### Computed electron affinity and band gap for films with (11-20) faces

The table below lists the electron affinity and band gap of 8 films with (11-20) faces, all calculated with r2SCAN+D3(BJ)-ATM in the unnamed plane-wave code. The crystal structures used here had been relaxed beforehand with r2SCAN.

| crystal | crystal structure | film | electron affinity (eV) | band gap (eV) |
|---|---|---|---|---|
| GaInS3(11-20) | R3c | 9.5 Å | 5.3 | 1.50 |
| Cd3Hg2Se2S3(11-20) | R3m | 6.4 Å | 4.3 | 1.52 |
| TiO2(11-20) | P6_222 | 9.5 Å | 4.2 | 3.40 |
| AlGa2AsP2(11-20) | P3m1 | 7.9 Å | 4.1 | 1.50 |
| AlGa4As5(11-20) | R3m | 8.0 Å | 4.0 | 1.34 |
| ZnCdSe2(11-20) | P3m1 | 8.2 Å | 3.9 | 2.22 |
| Zn4SeS3(11-20) | P3m1 | 9.6 Å | 3.3 | 2.87 |
| LiNbO2(11-20) | P6_3/mmc | 4.3 Å | 2.8 | 0.22 |

- The values give no clear sign that the band gap depends on the electron affinity here.
- Of all the crystals in the table, GaInS3(11-20) shows the largest electron affinity (5.3 eV) and LiNbO2(11-20) the smallest (2.8 eV).
- The 3 crystals that contain gallium have a mean electron affinity of 4.5 eV, while the remaining ones average 3.7 eV.